Minimum direct gap, electron affinity and ionisation energy of films with (100) faces

This table records the minimum direct gap, electron affinity and ionisation energy obtained for 8 films with (100) faces. All values were calculated with PW91 in VASP. The crystal structures had been relaxed with PBEsol before these calculations.

| crystal | crystal structure | film | minimum direct gap (eV) | electron affinity (eV) | ionisation energy (eV) |
|---|---|---|---|---|---|
| Sr2Ca2SiGe(100) | Pmn2_1 | 9.8 Å | 0.289 | 2.6 | 2.9 |
| Ba2CaB2O6(100) | C2/m | 12.6 Å | 2.965 | 1.1 | 4.1 |
| GaIn2As3(100) | I-4m2 | 4.2 Å | 1.141 | 3.9 | 5.1 |
| HgGeSe2(100) | Pmn2_1 | 3.9 Å | 0.591 | 5.3 | 5.5 |
| AlB2N3(100) | I-4m2 | 5.4 Å | 2.913 | 3.6 | 5.6 |
| LiAlBr4(100) | Cmmm | 8.4 Å | 1.503 | 4.7 | 6.2 |
| SiGeN2O(100) | P2_1 | 9.6 Å | 3.033 | 3.9 | 6.8 |
| TiO2(100) | rutile | 6.9 Å | 2.134 | 5.7 | 7.9 |

A higher ionisation energy generally went together with a larger electron affinity. SiGeN2O(100) was an exception when compared with HgGeSe2(100). Its ionisation energy was higher, 6.8 eV against 5.5 eV, and yet its electron affinity was smaller, 3.9 eV against 5.3 eV.